Calculated volume per atom and density of crystals of space group I4/mmm

This table holds 9 crystals of space group I4/mmm. Each row gives the volume per atom and density, calculated with LAK in VASP 6.6.1.

```
crystal     volume per atom (Å³)  density (g/cm³)
Pt2Ge                     17.245           14.854
TiSi2                     14.191            4.058
Ni2Ir3Si10                14.487            7.450
Co3Ni2Si10                12.844            4.956
NbAl3                     16.069            4.491
Pt2Sn                     20.193           13.949
KC2                       22.074            1.583
NbPd3                     16.381           10.445
Pt2Si                     15.862           14.595
```

Co3Ni2Si10 shows the smallest volume per atom, 12.844 Å³. KC2 shows the largest, 22.074 Å³. We find no clear link between the volume per atom and the density in these crystals. Density follows from two numbers: the mean atomic mass and the volume per atom. Divide the first by the second. With u and Å³, multiply by 1.6605 for g/cm³. Compare NbAl3 with NbPd3. The volume per atom is almost equal (16.069 Å³ and 16.381 Å³). The density is not (4.491 g/cm³ and 10.445 g/cm³).